### Crystals that contain nickel and their calculated density of states near the Fermi level, density and volume per atom

Each row is one of 6 crystals that contain nickel, and the columns give the density of states near the Fermi level, density and volume per atom. The numbers are calculated, using r2SCAN as implemented in GPAW.

```
crystal    structure  DOS within 0.2 eV of the Fermi level (states/eV per atom)  density (g/cm³)  volume per atom (Å³)
SrNi2BiP        I4mm                                                        0.8            7.276                  20.3
In3Ni2Au        Cmmm                                                        0.5            9.738                  18.7
Ni3Au3Sn2         Pm                                                        0.5           13.069                  16.0
Al2NiRu      Heusler                                                        0.4            7.067                  12.6
Sc3NiC4         Immm                                                        0.2            4.510                  11.1
CoNiPtSi6       P3m1                                                        0.2            6.420                  13.8
```

If you sort by volume per atom, the density of states near the Fermi level tends to climb along with it. It is a tendency, not a strict rule. CoNiPtSi6 and Al2NiRu go against the trend. CoNiPtSi6 has the larger volume per atom of the two (13.8 Å³ versus 12.6 Å³), but its density of states near the Fermi level of 0.2 states/eV per atom is lower than the 0.4 states/eV per atom we get for Al2NiRu.